Below are LDA values of net spin moments per atom for 6 crystals of space group I4/mcm, obtained with SIESTA. Geometries come from an earlier relaxation with PBEsol. Mean atomic masses are taken from the formulas rather than computed.

```
crystal  mean atomic mass (u)  net moment per atom (μB)
CaRuO3                   37.8                       0.1
Fe2B                     40.8                       1.1
Co2B                     42.9                       0.5
Co2Cu                    60.5                       1.1
CuRh2                    89.8                       0.0
FeSb2                    99.8                       0.6
```

Across the table, the net spin moment per atom gives little indication of the mean atomic mass.